## Calculated substitution energy and distance to the site's neighbours for point defects in crystals that contain germanium

Here we look at 16 point defects in crystals that contain germanium. Their substitution energy and distance to the site's neighbours were calculated with PBEsol, using VASP, and are given in the table.

```
crystal	crystal structure	defect	substitution energy (eV)	mean distance to neighbours (Å)
GeSn3O8	Pmmm	Al-doped, cell of 24 atoms	-1.3	1.96
Si6Ge5Sn	P3m1	Mn-doped, cell of 36 atoms	1.6	2.49
NiRuGe2	Pmn2_1	Ir-doped, cell of 32 atoms	0.1	2.49
ZrGe3O8	Immm	Bi-doped, cell of 24 atoms	3.3	2.16
Si2GeSn	R3m	Bi-doped, cell of 28 atoms	1.0	2.68
Si7Ge	R3	Sb-doped, cell of 32 atoms	0.6	2.61
SiGeO4	Cmmm	Al-doped, cell of 24 atoms	1.0	1.88
ZrTiSi2Ge2	P2	Sc-doped, cell of 24 atoms	0.4	2.80
CdGeAsP	R3m	Si-doped, cell of 28 atoms	0.9	2.47
TiGeO4	Cmmm	In-doped, cell of 24 atoms	2.4	2.11
Ru4SiGe3	R3	Al-doped, cell of 32 atoms	0.2	2.51
Si4GeSn	Cm	In-doped, cell of 36 atoms	0.9	2.61
YAl2Ge2	P-3m1	Ga-doped, cell of 30 atoms	0.1	2.52
Si5GeN8	Pm	In-doped, cell of 28 atoms	6.3	2.01
Ge2SiN4	I-42d	Ga-doped, cell of 28 atoms	0.7	1.91
Ti3Co3SiGe2	P-6	Pb-doped, cell of 27 atoms	2.3	2.67
```

Of all the crystals in the table, Sc-doped ZrTiSi2Ge2 has the largest distance to the site's neighbours (2.80 Å) and Al-doped SiGeO4 the smallest (1.88 Å). In this table we could not see any clear relation between the distance to the site's neighbours and the substitution energy. The 4 crystals that contain oxygen have a mean distance to the site's neighbours of 2.03 Å, compared with 2.48 Å for the others.

Every defect is neutral, and the energies count atoms as coming from or going to the pure elements.